Films that contain oxygen and their computed minimum direct gap and electron affinity

Here we gather the calculated minimum direct gap and electron affinity of 10 films that contain oxygen. Every value was obtained with PBEsol using CP2K. The structures used here were not relaxed with the same method but had been relaxed beforehand with PBE.

| crystal | crystal structure | film | minimum direct gap (eV) | electron affinity (eV) |
|---|---|---|---|---|
| Cu2O(111) | Pn-3m | 10.0 Å | 0.424 | 4.6 |
| SnSiO4(010) | Cmmm | 13.0 Å | 1.411 | 5.9 |
| TaVO5(100) | Pmn2_1 | 5.6 Å | 1.697 | 5.0 |
| YNbO4(100) | P2_1 | 10.4 Å | 3.016 | 4.0 |
| Ba2HfO4(001) | I4/mmm | 20.3 Å | 3.109 | 0.8 |
| LuTaO4(001) | P2/c | 5.2 Å | 3.151 | 3.6 |
| PbAs2O6(11-20) | P-31m | 5.0 Å | 3.350 | 3.6 |
| Lu2O3(0001) | P-3m1 | 11.5 Å | 3.637 | 3.0 |
| ZrO2(100) | P4_2/nmc | 3.6 Å | 3.715 | 2.7 |
| YAlO3(11-20) | R-3c | 5.3 Å | 3.921 | 2.4 |

A general trend links the two properties, in that a larger electron affinity usually comes with a smaller minimum direct gap. A counterexample is provided by Lu2O3(0001), whose electron affinity of 3.0 eV is larger than the 0.8 eV of Ba2HfO4(001), while its minimum direct gap (3.637 eV) is nevertheless larger than the 3.109 eV of Ba2HfO4(001). The minimum direct gap ranges from 0.424 eV for Cu2O(111) up to 3.921 eV for YAlO3(11-20), so these two crystals mark the smallest and the largest minimum direct gap in the table.